## Crystals of three elements: Debye temperature, Poisson's ratio, shear modulus and volume per atom

The Debye temperature, Poisson's ratio, shear modulus and volume per atom of 11 crystals of three elements were computed with PET-OMat-S in UPET. The table collects the results.

```
crystal            elastic Debye temperature (K)  Poisson's ratio  shear modulus (GPa)  volume per atom (Å³)
GaCd3N (Pm-3m)                               145            0.429                  9.5                20.198
Cd5TeSe4 (I-4m2)                             179            0.340                 15.2                31.129
CuAuSn2 (P3m1)                               189            0.351                 23.7                21.600
K5Cd2As3 (I4/mmm)                            197            0.257                 12.1                31.488
Cr2CdSe4 (spinel)                            245            0.339                 23.8                22.903
Ta8Ni3Pt (I4/m)                              297            0.335                 78.7                16.182
Nb2Cr3Mo (R-3m)                              345            0.386                 51.9                14.852
Mn4Ga5Ni (P4/mmm)                            389            0.254                 61.1                13.206
TaNbC (P2/m)                                 412            0.303                 99.3                14.128
Hf3Nb3B4 (Amm2)                              455            0.257                112.6                13.676
VMoC2 (R-3m)                                 775            0.237                183.6                 9.710
```

There is a tendency for the Debye temperature to decrease as the Poisson's ratio increases. For Nb2Cr3Mo and K5Cd2As3 the order is not as expected. Nb2Cr3Mo has a higher Poisson's ratio (0.386 against 0.257) and a higher Debye temperature (345 K against 197 K). The highest Poisson's ratio in the table is that of GaCd3N, 0.429. The lowest is that of VMoC2, 0.237.